### Crystals that contain fluorine and their static permittivity and formation energy

The following table gives the static permittivity and formation energy of 11 crystals that contain fluorine, as calculated with r2SCAN in the unnamed plane-wave code.

```
crystal                    static relative permittivity  formation energy (eV/atom)
Cd3Cl4F2 (I4/mmm)                                    10                     -1.5865
Ca3PbF8 (Pm-3m)                                      10                     -3.8046
CsZnF3 (cubic perovskite)                            10                     -2.7515
SnF3 (Fm-3m)                                          9                     -2.5693
ThCs2F6 (P-62m)                                       8                     -3.8700
CsCaF3 (cubic perovskite)                             8                     -3.7423
Ca4ClF7 (Pm)                                          8                     -3.9521
CsMgF3 (cubic perovskite)                             7                     -3.4567
MgZn3F8 (Immm)                                        7                     -2.8988
RbBiF6 (R-3)                                          5                     -2.3995
RbPF6 (R-3)                                           4                     -3.0312
```

The formation energy was highest for Cd3Cl4F2, at -1.5865 eV/atom, and lowest for Ca4ClF7, at -3.9521 eV/atom. The values in the table gave no indication that the static permittivity depended on the formation energy in a systematic way. Separating the 3 crystals that contain calcium from the others gave a mean formation energy of -3.8330 eV/atom for the former and -2.8204 eV/atom for the latter.